The table lists the mean nearest-neighbour distance, formation energy and density of states near the Fermi level of 15 crystals of space group P6_3/mmc that contain gold, calculated with PBEsol in VASP.

| crystal | mean nearest-neighbour distance (Å) | formation energy (eV/atom) | DOS within 0.2 eV of the Fermi level (states/eV per atom) |
|---|---|---|---|
| AlAu2 | 2.6605 | -0.3028 | 0.22 |
| InAu2 | 2.7780 | -0.1080 | 0.25 |
| LiAuSn | 2.7991 | -0.4641 | 0.27 |
| LiAuGe | 2.6621 | -0.3972 | 0.28 |
| Mg3Au | 2.7290 | -0.4044 | 0.29 |
| GaAu2 | 2.6825 | -0.1004 | 0.31 |
| InAuPd | 2.7079 | -0.3596 | 0.33 |
| Ga2InAu2 | 2.6549 | -0.2576 | 0.34 |
| Au2Bi | 2.8677 | 0.1223 | 0.36 |
| Au2Pt | 2.6763 | 0.1474 | 0.50 |
| TlAuS2 | 2.6547 | -0.0392 | 0.68 |
| TiAlAu | 2.6431 | -0.5462 | 0.91 |
| InCoAu | 2.6262 | 0.1246 | 0.96 |
| La3Au | 3.1881 | -0.2753 | 1.25 |
| EuAuSb | 2.9138 | -0.8955 | 1.32 |

Knowing the formation energy of a crystal in this table says little about its mean nearest-neighbour distance. The formation energy spans from -0.8955 eV/atom for EuAuSb to 0.1474 eV/atom for Au2Pt. Along the series AlAu2 -0.3028 eV/atom, GaAu2 -0.1004 eV/atom, InAu2 -0.1080 eV/atom, where one element moves down its group, the formation energy does not change monotonically.